The values in the table below are the mean nearest-neighbour distance, formation energy and density of 9 crystals of four elements, calculated with PBEsol using GPAW. The mean atomic mass follows from the formula of each crystal and is not one of the calculated results.

```
crystal     structure  mean atomic mass (u)  mean nearest-neighbour distance (Å)  formation energy (eV/atom)  density (g/cm³)
Na2Li2SeS         R3m                  28.5                                 2.69                     -1.1135            2.273
Cs2SnI5Cl        I4mm                 117.2                                 3.03                     -1.2164            4.665
Li2WGeSe6          R3                  74.4                                 2.46                     -0.4476            5.657
La2ScTiO6      P4/mmm                  46.7                                 2.13                     -3.3310            6.195
AlGa2InSb4       P222                  96.0                                 2.84                      0.0091            6.705
HfTiGe2O8       I-42m                  41.6                                 1.87                     -2.3510            6.856
Hf2SiGeO8       I-4m2                  48.8                                 1.77                     -2.9070            7.175
ZrHfSn2O6      P4/mmm                  60.3                                 2.23                     -2.4033            7.179
AlAuIr3B7          Pm                  73.0                                 2.00                      0.0529           11.506
```

- Of all the crystals in the table, Cs2SnI5Cl has the largest mean nearest-neighbour distance, at 3.03 Å, while Hf2SiGeO8 has the smallest, at 1.77 Å.
- The density tends to move opposite to the mean nearest-neighbour distance, in the sense that crystals whose mean nearest-neighbour distance is larger mostly have a lower density.
- AlGa2InSb4 and Li2WGeSe6 go against the trend. With a mean nearest-neighbour distance of 2.84 Å, AlGa2InSb4 lies above Li2WGeSe6 at 2.46 Å, while its density is higher, at 6.705 g/cm³ against 5.657 g/cm³.
- ZrHfSn2O6 is likewise out of line when set next to HfTiGe2O8. It has the larger mean nearest-neighbour distance of the two (2.23 Å, against 1.87 Å for HfTiGe2O8), while its density of 7.179 g/cm³ is higher than the 6.856 g/cm³ found for HfTiGe2O8.

Keep in mind that these calculations say nothing about whether every one of these crystals can be made, and some are known only on paper.